Computed maximum gap near the Fermi level and maximum atomic spin moment for gallium vacancies

Table 1 lists the maximum gap near the Fermi level and maximum atomic spin moment of 12 gallium vacancies, calculated at the r2SCAN level with VASP. For the geometries, we relied on an earlier relaxation with PBEsol.

```
crystal	crystal structure	defect	max. gap near the Fermi level (eV)	max. spin moment of an atom (μB)
AlGa2InO6	Cm	Ga vacancy (site 2 of 2), cell of 29 atoms	2.1	0.623
GaN	wurtzite	Ga vacancy, cell of 35 atoms	1.4	0.519
Al2Ga3N5	Cm	Ga vacancy (site 1 of 3), cell of 29 atoms	1.7	0.489
GaAlN2	Cm	Ga vacancy (site 2 of 3), cell of 35 atoms	2.1	0.466
GaAl3N4	P-43m	Ga vacancy, cell of 31 atoms	2.6	0.465
Ga2CuAgO4	P-6m2	Ga vacancy, cell of 31 atoms	0.8	0.296
AlGaO3	R3	Ga vacancy (6-fold site), cell of 39 atoms	4.4	0.282
AlGa3In4N8	P-4	Ga vacancy (site 2 of 2), cell of 31 atoms	0.4	0.243
AlGaCu2O4	P-3m1	Ga vacancy, cell of 31 atoms	1.6	0.235
Al3Ga2InP6	Cm	Ga vacancy (site 2 of 2), cell of 23 atoms	1.2	0.202
Sc2AlGaN4	I-4	Ga vacancy, cell of 31 atoms	2.3	0.182
GaInP2	P3m1	Ga vacancy, cell of 35 atoms	1.0	0.121
```

Of all entries, the Ga vacancy in AlGaO3 has the largest maximum gap near the Fermi level (4.4 eV) and the Ga vacancy in AlGa3In4N8 the smallest (0.4 eV). Comparing the maximum gap near the Fermi level with the maximum atomic spin moment across the table reveals no clear trend. The 9 crystals that contain aluminium have a mean maximum gap near the Fermi level of 2.0 eV, compared with 1.1 eV for the rest.